Computed density of states near the Fermi level, surface energy and work function of films that contain tantalum

The table below lists density of states near the Fermi level, surface energy and work function for 7 films that contain tantalum. All values were calculated with r2SCAN+rVV10 in the unnamed code.

```json
[
  {"crystal": "Ta3WMo2(110)", "crystal structure": "P4/mmm", "film": "4.5 Å", "DOS within 0.2 eV of the Fermi level (states/eV per atom)": 1.13, "surface energy (J/m²)": 3.3, "work function (eV)": 4.70},
  {"crystal": "TaWMo(100)", "crystal structure": "I4mm", "film": "9.5 Å", "DOS within 0.2 eV of the Fermi level (states/eV per atom)": 0.87, "surface energy (J/m²)": 4.2, "work function (eV)": 4.32},
  {"crystal": "Hf2TaSi2(100)", "crystal structure": "P4/mbm", "film": "6.8 Å", "DOS within 0.2 eV of the Fermi level (states/eV per atom)": 0.76, "surface energy (J/m²)": 3.0, "work function (eV)": 4.01},
  {"crystal": "TaWC(11-20)", "crystal structure": "P3m1", "film": "4.6 Å", "DOS within 0.2 eV of the Fermi level (states/eV per atom)": 0.73, "surface energy (J/m²)": 3.9, "work function (eV)": 3.85},
  {"crystal": "Ta2Ni3(110)", "crystal structure": "P4/nmm", "film": "8.9 Å", "DOS within 0.2 eV of the Fermi level (states/eV per atom)": 0.57, "surface energy (J/m²)": 2.7, "work function (eV)": 4.84},
  {"crystal": "Ta2BP(11-20)", "crystal structure": "R-3m", "film": "6.7 Å", "DOS within 0.2 eV of the Fermi level (states/eV per atom)": 0.46, "surface energy (J/m²)": 2.8, "work function (eV)": 4.57},
  {"crystal": "Zr2TaSiC4(11-20)", "crystal structure": "P3m1", "film": "8.5 Å", "DOS within 0.2 eV of the Fermi level (states/eV per atom)": 0.26, "surface energy (J/m²)": 1.8, "work function (eV)": 3.25}
]
```

In most cases, a higher surface energy goes with a higher density of states near the Fermi level. The trend fails for TaWMo(100) and Ta3WMo2(110). Of the two, TaWMo(100) has the higher surface energy, at 4.2 J/m² against 3.3 J/m². Yet its density of states near the Fermi level of 0.87 states/eV per atom is lower than the 1.13 states/eV per atom of Ta3WMo2(110). TaWMo(100) has the highest surface energy in the table, at 4.2 J/m². Zr2TaSiC4(11-20) has the lowest, at 1.8 J/m².